Using GLLB-SC within GPAW, we calculated the effective hole mass, minimum direct gap and effective electron mass of 6 crystals that contain tin. The results are collected in the table. Structural relaxation preceded the present calculations and was carried out with PBEsol. The mean atomic mass listed in the table is derived from the composition rather than from the calculations.

```
crystal    structure  hole mass (mₑ)  minimum direct gap (eV)  mean atomic mass (u)  electron mass (mₑ)
TiSnS4           I-4           0.882                    2.313                 49.14               0.652
TiCd2SnO6         R3           1.534                    4.381                 48.74               0.378
SnSiO4      I4_1/amd           3.265                    4.765                 35.13               0.330
Si5SnC6           Pm           0.585                    2.126                 27.60               0.307
ZrSn3S8         R-3m           0.935                    1.754                 58.65               0.440
Zn2SnS3         P3m1           0.567                    1.735                 57.61               0.712
```

- The minimum direct gap ranges from 1.735 eV for Zn2SnS3 to 4.765 eV for SnSiO4.
- The effective hole mass generally follows the minimum direct gap, being larger in crystals whose minimum direct gap is larger.
- One departure from the trend concerns TiSnS4 and ZrSn3S8: the minimum direct gap of TiSnS4 is larger (2.313 eV versus 1.754 eV), yet its effective hole mass (0.882 mₑ) is smaller than that of ZrSn3S8 (0.935 mₑ).
- Crystals that contain sulfur, 3 in number, show a mean minimum direct gap of 1.934 eV, whereas the others show a mean of 3.757 eV.